The table gives calculated density of states near the Fermi level and substitution energy for 17 point defects in crystals that contain scandium. The calculations were done in VASP at the r2SCAN level.

```
crystal     crystal structure                      defect  DOS within 0.4 eV of the Fermi level (states/eV per atom)  substitution energy (eV)
YSc2N3                  P-3m1  Al-doped, cell of 24 atoms                                                        0.0                       2.7
ScIr2             cubic Laves  Mg-doped, cell of 24 atoms                                                        0.7                       1.6
ScInTe2                   R3m  Sb-doped, cell of 28 atoms                                                        0.1                       1.2
ScAg                CsCl type  Ti-doped, cell of 32 atoms                                                        0.9                       1.2
ScB2                   P6/mmm  Lu-doped, cell of 54 atoms                                                        0.3                       0.5
ScZr3Co8                  R3m  Lu-doped, cell of 48 atoms                                                        1.2                       0.4
Sc9Al3O2                P-3m1  Zn-doped, cell of 28 atoms                                                        0.8                       0.4
NaSc2AgTe4             P4/mmm   I-doped, cell of 32 atoms                                                        0.3                       0.3
Mg2Sc                P6_3/mmc  Li-doped, cell of 24 atoms                                                        1.0                       0.2
ScNi2             cubic Laves  Zr-doped, cell of 24 atoms                                                        0.7                       0.2
Sc5Si3               P6_3/mcm  Zr-doped, cell of 48 atoms                                                        0.6                       0.1
ScAl                CsCl type  In-doped, cell of 32 atoms                                                        0.5                       0.1
MgSc                CsCl type  Cu-doped, cell of 32 atoms                                                        1.0                      -0.1
ScN                 rock salt  Zr-doped, cell of 32 atoms                                                        0.1                      -0.2
Mg3Sc2Ru               P4/mmm  Cd-doped, cell of 54 atoms                                                        0.4                      -0.3
ScCo3B2                P6/mmm  Hf-doped, cell of 36 atoms                                                        0.5                      -0.3
Sc2BiP               P6_3/mmc  Sb-doped, cell of 32 atoms                                                        0.4                      -0.5
```

Lu-doped ScZr3Co8 comes out with the highest density of states near the Fermi level in the table, 1.2 states/eV per atom, while Al-doped YSc2N3 has the lowest, 0.0 states/eV per atom. In this table we could not see any clear relation between the density of states near the Fermi level and the substitution energy.